Below are the change in volume per atom and density of states near the Fermi level of 12 point defects in crystals that contain silicon. All values come from AM05 calculations run in VASP 6.6.1.

```
crystal      crystal structure                      defect  change in volume (%)  DOS within 0.4 eV of the Fermi level (states/eV per atom)
Ni6Pt2Si7Ge                 Pm                    16.7% Al                  5.61                                                       0.33
SiGe2Sn                    R3m  Sb-doped, cell of 28 atoms                  0.48                                                       0.16
CoSi2                 fluorite  Cu-doped, cell of 24 atoms                  1.11                                                       0.27
PdRuSi4                   R-3m                      25% As                  4.02                                                       0.35
CoNiSi4                   R-3m                    6.25% Ge                  0.98                                                       0.20
ZrNi2Si2                I4/mmm                      25% Ga                  2.09                                                       0.67
YSi2                    P6/mmm                      25% Ge                  3.58                                                       0.50
Si2Ge3C                   P3m1  Ga-doped, cell of 24 atoms                  0.16                                                       0.12
HfReSi                   P-62m                    11.1% Ga                  0.49                                                       0.37
LaIrSi3                   I4mm                    16.7% Al                  1.91                                                       0.32
TiTa2Si2                P4/mbm  Sb-doped, cell of 30 atoms                  2.23                                                       0.44
SiGe2Pb                  P-4m2                      25% Ga                 -4.38                                                       0.21
```

- The largest change in volume per atom in the table belongs to Ni6Pt2Si7Ge with 16.7% Al, at 5.61 %, and the smallest to SiGe2Pb with 25% Ga, at -4.38 %.
- Looking across the table, change in volume per atom and density of states near the Fermi level tend to rise together, although the trend is not strict.
- For Ni6Pt2Si7Ge with 16.7% Al and ZrNi2Si2 with 25% Ga, things go the other way: Ni6Pt2Si7Ge with 16.7% Al leads in change in volume per atom with 5.61 % against 2.09 %, but its density of states near the Fermi level is lower, at 0.33 states/eV per atom compared with 0.67 states/eV per atom.
- In the comparison of LaIrSi3 with 16.7% Al with HfReSi with 11.1% Ga, we found a further exception. Here LaIrSi3 with 16.7% Al has the larger change in volume per atom (1.91 % versus 0.49 % for HfReSi with 11.1% Ga), and still its density of states near the Fermi level is lower (0.32 states/eV per atom versus 0.37 states/eV per atom).